Volume per atom, density and formation energy for a set of crystals that contain copper

The table below lists the volume per atom, density and formation energy of 8 crystals that contain copper, calculated with PBEsol in VASP.

| crystal | volume per atom (Å³) | density (g/cm³) | formation energy (eV/atom) |
|---|---|---|---|
| Ta2CuHgO6 (R32) | 11.8 | 10.1 | -1.9459 |
| Lu2CuO4 (I4/mmm) | 11.6 | 9.7 | -2.7185 |
| Sc2Hf2Cu3Ag (I4mm) | 17.2 | 9.0 | -0.1439 |
| Mn3Cu3Sb2As (P3m1) | 17.1 | 7.3 | 0.1604 |
| Al5Cu4Ag3 (Cmm2) | 14.8 | 6.6 | -0.0611 |
| TiAlCoCu (Pmmm) | 12.7 | 6.5 | -0.3426 |
| CaCu2GeTe4 (Aem2) | 27.8 | 5.6 | -0.3359 |
| Zn3CuSiSn3P8 (C2) | 21.0 | 4.4 | -0.1580 |

At the top of the density range sits Ta2CuHgO6 with 10.1 g/cm³. At the bottom is Zn3CuSiSn3P8 with 4.4 g/cm³. Crystals with a larger volume per atom mostly have a lower density, though not in every case. Against the tendency, Sc2Hf2Cu3Ag shows a larger volume per atom than TiAlCoCu (17.2 Å³ vs. 12.7 Å³), while its density is higher (9.0 g/cm³ vs. 6.5 g/cm³). Compared with TiAlCoCu, Sc2Hf2Cu3Ag has a larger volume per atom, yet it is denser. Its heavier atoms, 93.2 u on average against 49.3 u, account for this.

Not all of these crystals are known to be makeable. Calculations of this kind do not settle the question, and some exist only on paper.